**Computed lattice parameter a, elastic constant C12 and formation energy for crystals with the half-Heusler structure**

Using GPAW, I obtained the lattice parameter a, elastic constant C12 and formation energy of 11 crystals with the half-Heusler structure at the PBEsol level. These calculated values are listed in the table.

```
crystal	a (Å)	C12 (GPa)	formation energy (eV/atom)
NiRuSi	5.459	204.6	0.03
NaZnP	6.052	27.6	-0.23
VNiSi	5.431	140.7	-0.36
TiCoBi	5.949	84.2	-0.38
NbFeSb	5.887	105.5	-0.42
NbRhGe	5.911	156.0	-0.59
TiPdGe	5.886	128.9	-0.67
LuNiBi	6.305	49.5	-0.67
CaAuAs	6.499	56.5	-0.73
CaAuSb	6.708	46.8	-0.84
YNiSb	6.263	48.0	-0.96
```

The calculated formation energy is lowest for YNiSb, with −0.96 eV/atom, and highest for NiRuSi, with 0.03 eV/atom. As a rule, though not without exception, a crystal with a larger lattice parameter a has a lower formation energy here. This does not hold for NaZnP and TiPdGe. Although NaZnP has the larger lattice parameter a (6.052 Å against 5.886 Å), its formation energy (−0.23 eV/atom) is higher than that of TiPdGe (−0.67 eV/atom). I find a mean formation energy of −0.74 eV/atom for the 3 crystals that contain antimony, and of −0.45 eV/atom for the rest.